The table below lists the Drude plasma energy, maximum zone-centre phonon frequency without LO shift, density and product of resistivity and mean free path of 7 crystals that contain indium, calculated with r2SCAN in the unnamed code.

| crystal | structure | Drude plasma energy (eV) | max. phonon at Γ, no LO shift (cm⁻¹) | density (g/cm³) | resistivity × mean free path (×10⁻¹⁶ Ω m²) |
|---|---|---|---|---|---|
| Sc3InN | Pm-3m | 3.0 | 477 | 5.0 | 20.03 |
| Zr3In | I4/mmm | 3.7 | 202 | 7.2 | 14.14 |
| InCuAg2 | I4/mmm | 8.7 | 164 | 9.7 | 8.79 |
| In2Rh | antifluorite | 7.3 | 164 | 8.7 | 9.00 |
| InCuAu2 | I4/mmm | 9.0 | 156 | 14.0 | 8.51 |
| InAg | WC type | 7.6 | 151 | 9.0 | 11.50 |
| In2Cd | antifluorite | 8.0 | 117 | 7.0 | 10.23 |

On the whole, the Drude plasma energy tends to fall as the maximum zone-centre phonon frequency without LO shift rises. The tendency does not hold for InCuAg2 and InAg. The maximum zone-centre phonon frequency without LO shift is 164 cm⁻¹ for InCuAg2 and 151 cm⁻¹ for InAg, while the Drude plasma energy is 8.7 eV and 7.6 eV respectively, so the Drude plasma energy of InCuAg2 is higher. The highest maximum zone-centre phonon frequency without LO shift in the table belongs to Sc3InN, at 477 cm⁻¹, and the lowest to In2Cd, at 117 cm⁻¹.